Formation energy and band gap of crystals that contain oxygen

Each of the 10 crystals that contain oxygen in this table has its formation energy and band gap from a PBEsol calculation run in the unnamed code.

```
crystal	structure	formation energy (eV/atom)	band gap (eV)
La3YAl4O12	Im-3m	-3.369	3.275
BaSrHfTiO6	P4/mmm	-3.309	2.417
BaSrTi2O6	I4mm	-3.235	1.859
MgTiO3	P4mm	-2.799	2.868
Sr2MnSiO6	P-3m1	-2.604	1.335
TiCoO3	R-3	-2.136	0.000
WSnO5	I4mm	-1.744	2.208
MgCuO2	Amm2	-1.605	0.000
TiSnO	P3m1	-1.554	0.000
GaAgO2	I-42d	-1.168	0.000
```

Where the band gap is larger, the formation energy is usually lower. WSnO5 and Sr2MnSiO6 do not fit the pattern. The band gap of WSnO5, 2.208 eV, is larger than that of Sr2MnSiO6, 1.335 eV, but its formation energy is higher: -1.744 eV/atom versus -2.604 eV/atom. Splitting the table helps: the 3 entries that contain strontium average -3.049 eV/atom in formation energy, the remaining ones -2.054 eV/atom. Across the table, formation energies run from -3.369 eV/atom for La3YAl4O12 to -1.168 eV/atom for GaAgO2.

With PBEsol, calculated band gaps usually come out smaller than in measurements.